Calculations with PET-OMAD-S in UPET provided the volume per atom and lattice thermal conductivity at 300 K of the 12 crystals that contain hafnium listed here. The mean atomic mass is derived from the composition and does not depend on the calculations.

```
crystal	mean atomic mass (u)	volume per atom (Å³)	lattice thermal conductivity at 300 K (W/(m K))
ZrHf2TiO8 (Immm)	52.0	11.92	7.24
HfSn3O8 (Cmmm)	55.2	12.25	23.42
Sr6HfO8 (Fm-3m)	55.5	16.98	4.43
Ba2HfTiO6 (Fm-3m)	59.7	13.39	6.53
HfO2 (Pca2_1)	70.2	10.92	10.77
HfO2 (Pbcn)	70.2	12.03	9.72
HfO2 (P2_1/c)	70.2	11.33	11.46
Hf3N2O3 (Cmcm)	76.4	13.72	14.49
Hf2SN2 (P-3m1)	83.4	13.91	14.04
HfC (zinc blende)	95.3	15.63	32.76
HfPdSi (half-Heusler)	104.3	18.00	35.53
HfNiSn (half-Heusler)	118.6	18.39	14.68
```

Crystals with a higher mean atomic mass mostly have a higher lattice thermal conductivity at 300 K as well. HfO2 (Pca2_1) and HfSn3O8 run against this tendency. The mean atomic mass is 70.2 u for HfO2 (Pca2_1) and 55.2 u for HfSn3O8, but the lattice thermal conductivity at 300 K of HfO2 (Pca2_1), 10.77 W/(m K), is lower than that of HfSn3O8, 23.42 W/(m K). HfSn3O8 and Sr6HfO8 have almost the same mean atomic mass (55.2 u and 55.5 u) but clearly different lattice thermal conductivity at 300 K (23.42 W/(m K) and 4.43 W/(m K)).